# Comparing crystals of space group P4/mmm by minimum direct gaps

In this example, VASP 6.6.1 and optB88-vdW were used to calculate the minimum direct gaps for 8 crystals of space group P4/mmm, and the results are collected in the table below. As a preparation step, all crystal structures were relaxed with PBE. Keep in mind that the mean atomic mass needs no calculation of this kind, since the formula already fixes it.

```
crystal,minimum direct gap (eV),mean atomic mass (u)
Cs2CaSnBr6,1.422,90
CsZr2BiO6,2.537,62
RbZr2BiO6,2.549,57
KZr2BiO6,2.555,53
NaZr2BiO6,2.382,51
LiZr2BiO6,2.379,49
Na2TaNbO6,2.043,42
KScTi2O6,1.818,28
```

Next, look at mean atomic mass against minimum direct gap. Here the values do not follow any clear pattern.